Computed Poisson's ratio and Young's modulus across crystals of space group Cmmm that contain tantalum

This table collects 9 crystals of space group Cmmm that contain tantalum. Their Poisson's ratio and Young's modulus were calculated with UPET at the PET-OMAD-S level. Unlike the other columns, the mean atomic mass is worked out from the formula alone.

| crystal | mean atomic mass (u) | Poisson's ratio | Young's modulus (GPa) |
|---|---|---|---|
| TaWO4 | 71.5 | 0.309 | 316.55 |
| TaNbW12 | 177.1 | 0.327 | 282.70 |
| Ti2TaRu3 | 96.6 | 0.319 | 241.21 |
| TiTaAl6 | 48.8 | 0.192 | 209.13 |
| TaSi | 104.5 | 0.337 | 184.79 |
| Ta2NbW3 | 167.7 | 0.367 | 180.40 |
| Ta5Mo | 166.8 | 0.393 | 121.32 |
| Ta3WS8 | 81.9 | 0.363 | 102.84 |
| TiTa | 114.4 | 0.442 | 46.57 |

Looking at Poisson's ratio and Young's modulus side by side, most crystals with a higher Poisson's ratio show a lower Young's modulus. The trend does not hold for TaNbW12 and TiTaAl6. TaNbW12 has a higher Poisson's ratio than TiTaAl6 (0.327 and 0.192). Its Young's modulus of 282.70 GPa is still higher than the 209.13 GPa of TiTaAl6. If you sort by Young's modulus, TaWO4 comes out on top with 316.55 GPa, while TiTa sits at the bottom with 46.57 GPa.